For 15 crystals of space group Fddd, we calculated the mean nearest-neighbour distance and band gap with PBE, using VASP 6.6.1, and the results are collected in the table below. The mean atomic mass is included for reference and is obtained from the formula alone, not from the calculations.

```json
[
  {"crystal": "NaC8", "mean atomic mass (u)": 13.23, "mean nearest-neighbour distance (Å)": 1.58, "band gap (eV)": 0.00},
  {"crystal": "CsC8", "mean atomic mass (u)": 25.44, "mean nearest-neighbour distance (Å)": 1.65, "band gap (eV)": 0.00},
  {"crystal": "MgNi2O4", "mean atomic mass (u)": 29.38, "mean nearest-neighbour distance (Å)": 1.93, "band gap (eV)": 0.00},
  {"crystal": "CaMn2O4", "mean atomic mass (u)": 30.56, "mean nearest-neighbour distance (Å)": 1.96, "band gap (eV)": 1.56},
  {"crystal": "SrMn2O4", "mean atomic mass (u)": 37.36, "mean nearest-neighbour distance (Å)": 1.98, "band gap (eV)": 1.75},
  {"crystal": "RuB2", "mean atomic mass (u)": 40.90, "mean nearest-neighbour distance (Å)": 2.03, "band gap (eV)": 0.00},
  {"crystal": "Ag2SO4", "mean atomic mass (u)": 44.54, "mean nearest-neighbour distance (Å)": 1.73, "band gap (eV)": 1.22},
  {"crystal": "TiBrCl", "mean atomic mass (u)": 54.41, "mean nearest-neighbour distance (Å)": 2.73, "band gap (eV)": 0.84},
  {"crystal": "K2Na2GeSe4", "mean atomic mass (u)": 56.97, "mean nearest-neighbour distance (Å)": 2.71, "band gap (eV)": 1.45},
  {"crystal": "K2TaAgS4", "mean atomic mass (u)": 61.91, "mean nearest-neighbour distance (Å)": 2.61, "band gap (eV)": 2.49},
  {"crystal": "RbRu2Ge2", "mean atomic mass (u)": 86.57, "mean nearest-neighbour distance (Å)": 2.62, "band gap (eV)": 0.00},
  {"crystal": "K2Au2GeSe4", "mean atomic mass (u)": 95.63, "mean nearest-neighbour distance (Å)": 2.66, "band gap (eV)": 1.26},
  {"crystal": "VSn2", "mean atomic mass (u)": 96.12, "mean nearest-neighbour distance (Å)": 2.80, "band gap (eV)": 0.00},
  {"crystal": "LiAuTe", "mean atomic mass (u)": 110.50, "mean nearest-neighbour distance (Å)": 2.70, "band gap (eV)": 1.25},
  {"crystal": "Rb2Pd3Te4", "mean atomic mass (u)": 111.18, "mean nearest-neighbour distance (Å)": 2.94, "band gap (eV)": 0.51}
]
```

The 3 crystals that contain potassium have a mean band gap of 1.73 eV, while the others average 0.59 eV. The mean atomic mass does not follow the band gap in any evident way across this set.